**Crystals that contain sodium: band gaps**

For this table we took 8 crystals that contain sodium and ran PBE+D3 calculations in GPAW 26.7.0 to get their band gaps. We did not relax the structures in these runs. That had been done beforehand with PBEsol. The mean atomic mass in the table was not a calculated result. It followed directly from the formula.

\begin{tabular}{lrrr}
\hline
crystal & structure & mean atomic mass (u) & band gap (eV) \\
\hline
Na2Zn3Te4 & P-43m & 84 & 1.0 \\
NaCd & Pmmn & 68 & 0.0 \\
NaLiZn3Te4 & P-43m & 82 & 1.4 \\
NaIn & Pmmn & 69 & 0.0 \\
Na5Br2Cl3 & C2/m & 38 & 4.6 \\
BaNaCeAsO6 & F-43m & 47 & 1.8 \\
NaInS2 & Pna2\_1 & 50 & 2.2 \\
NaBr & rock salt & 51 & 4.2 \\
\hline
\end{tabular}

On the whole, band gap and mean atomic mass pulled in opposite directions here. Where the band gap was larger, the mean atomic mass was mostly lower. An exception we marked was NaLiZn3Te4. Its band gap of 1.4 eV was larger than the 0.0 eV of NaCd, but its mean atomic mass of 82 u came out higher than the 68 u of NaCd. Another case like that was NaBr versus BaNaCeAsO6. The band gap of NaBr came out at 4.2 eV and that of BaNaCeAsO6 at 1.8 eV, so NaBr was ahead there, but the mean atomic mass of NaBr was higher at 51 u, compared with 47 u for BaNaCeAsO6.

The band gaps we got from PBE+D3 were likely smaller than measured ones, as is usual for PBE+D3.